The table below lists lattice parameter a and elastic constant C44 for 11 crystals of the CsCl type, calculated with r2SCAN+rVV10 in VASP.

```
crystal,a (Å),C44 (GPa)
MgAu,3.256,59.6
LaCd,3.912,34.4
FeCo,2.828,148.0
TiRu,3.064,96.9
ZrCu,3.244,42.6
AlRh,2.975,125.3
AlCo,2.816,166.4
CdAg,3.327,58.2
AlIr,2.990,146.2
MgAg,3.287,57.2
MnRh,3.017,112.9
```

AlCo has the highest elastic constant C44 here, at 166.4 GPa, and LaCd the lowest, at 34.4 GPa. Broadly, a higher elastic constant C44 comes with a smaller lattice parameter a in this table, although the pattern is not strict. CdAg and ZrCu go against this tendency. CdAg has the higher elastic constant C44 (58.2 GPa against 42.6 GPa), yet its lattice parameter a is larger (3.327 Å against 3.244 Å). The 3 crystals that contain aluminium have a mean elastic constant C44 of 146.0 GPa, the others one of 76.2 GPa.